**Distance to the site's neighbours, maximum gap near the Fermi level, change in volume per atom and substitution energy of indium-doped crystals**

We calculated the distance to the site's neighbours, maximum gap near the Fermi level, change in volume per atom and substitution energy of 9 indium-doped crystals with r2SCAN, using the unnamed code. The results are shown in the table below.

\begin{tabular}{lrrrrrr}
\hline
crystal & crystal structure & defect & mean distance to neighbours (Å) & max. gap near the Fermi level (eV) & change in volume (\%) & substitution energy (eV) \\
\hline
CaHgGeSe3 & P-6 & In-doped, cell of 36 atoms & 2.4987 & 0.8 & -0.93 & -0.6 \\
MgSiP2 & I-42d & In-doped, cell of 40 atoms & 2.5755 & 1.6 & 0.05 & 1.9 \\
Ag2O3 & Fdd2 & In-doped, cell of 30 atoms & 2.1481 & 0.6 & 0.45 & -3.9 \\
ZnAlGaSe4 & I-4 & In-doped, cell of 35 atoms & 2.5876 & 2.5 & 1.10 & 0.1 \\
NaTi2BiO6 & R3 & In-doped, cell of 40 atoms & 2.0930 & 2.5 & 2.36 & 6.7 \\
MgCd2Se3 & Cmc2\_1 & In-doped, cell of 24 atoms & 2.7184 & 1.3 & 2.36 & 2.5 \\
Cu2O & Pn-3m & In-doped, cell of 48 atoms & 2.3443 & 0.8 & 2.50 & 0.2 \\
Sc2Ge2O7 & C2/m & In-doped, cell of 33 atoms & 2.0102 & 3.5 & 3.38 & 3.6 \\
MgZnSi2O6 & R3 & In-doped, cell of 40 atoms & 2.0867 & 4.7 & 4.07 & 6.8 \\
\hline
\end{tabular}

The crystal with the largest maximum gap near the Fermi level is In-doped MgZnSi2O6 (4.7 eV), and the one with the smallest maximum gap near the Fermi level is In-doped Ag2O3 (0.6 eV). In this table, a higher substitution energy mostly comes with a larger maximum gap near the Fermi level. We should read this as a tendency, since not every pair of crystals follows it. In-doped MgCd2Se3 does not follow this pattern. Its substitution energy of 2.5 eV is higher than the 0.1 eV of In-doped ZnAlGaSe4, yet its maximum gap near the Fermi level, 1.3 eV, is smaller than that of In-doped ZnAlGaSe4 (2.5 eV). For these defects, which are all neutral, the energies are based on exchanging atoms with the pure elements.